Calculated density and elastic constant C44 of crystals of four elements

For 9 crystals of four elements, we calculated the density and elastic constant C44 with PET-OMAD-S in UPET, and the results are collected in the table below.

| crystal | structure | density (g/cm³) | C44 (GPa) |
|---|---|---|---|
| Al2GaP2N | I-4m2 | 3.384 | 73 |
| Al2GaSbAs2 | P3m1 | 4.399 | 29 |
| Al2GaIn3Sb6 | P3m1 | 5.234 | 20 |
| Cd8Te3SeS4 | P3m1 | 5.422 | 10 |
| CaMgW2Se8 | I-4 | 5.734 | 1 |
| Sr2MgWSe6 | I4/m | 5.781 | 0 |
| TaNbCu6Se8 | P-42m | 6.117 | 18 |
| BaSrHgBi2 | P3m1 | 7.751 | 20 |
| LuNi2B2C | I4/mmm | 8.781 | 57 |

Among the crystals listed, the highest elastic constant C44 is found for Al2GaP2N, at 73 GPa, while Sr2MgWSe6 has the lowest, at 0 GPa. In the present data, density and elastic constant C44 vary largely independently of each other. Averaged over the 4 crystals that contain selenium, the elastic constant C44 is 7 GPa. The remaining ones average 40 GPa.